## Computed volume per atom, density and band gap of crystals of space group Cm

This table lists the volume per atom, density and band gap of 10 crystals of space group Cm, as calculated with optB86b-vdW in VASP. No calculation is involved in the mean atomic mass, which is taken from the formula.

| crystal | volume per atom (Å³) | density (g/cm³) | band gap (eV) | mean atomic mass (u) |
|---|---|---|---|---|
| Bi2Te2Se | 33.2 | 7.513 | 0.30 | 150.43 |
| HfNbC | 15.0 | 10.460 | 0.00 | 94.47 |
| GaIn3As4 | 27.5 | 5.390 | 0.00 | 89.23 |
| Ge7Sn3C2 | 22.0 | 5.579 | 0.00 | 74.05 |
| Si3Ge7C2 | 18.6 | 4.582 | 0.00 | 51.39 |
| Si6GeSn | 22.3 | 3.355 | 0.40 | 44.98 |
| B4As3P | 13.3 | 4.660 | 1.06 | 37.37 |
| B2AsP | 12.8 | 4.148 | 1.06 | 31.88 |
| B4AsP3 | 12.2 | 3.581 | 1.07 | 26.39 |
| SiC | 11.2 | 2.983 | 2.08 | 20.05 |

The 3 crystals that contain boron have a mean band gap of 1.06 eV, the others one of 0.40 eV. The table shows a tendency for a higher mean atomic mass to go along with a smaller band gap. Bi2Te2Se and Ge7Sn3C2 go against this tendency. The mean atomic mass of Bi2Te2Se is higher (150.43 u against 74.05 u), but its band gap is larger (0.30 eV against 0.00 eV).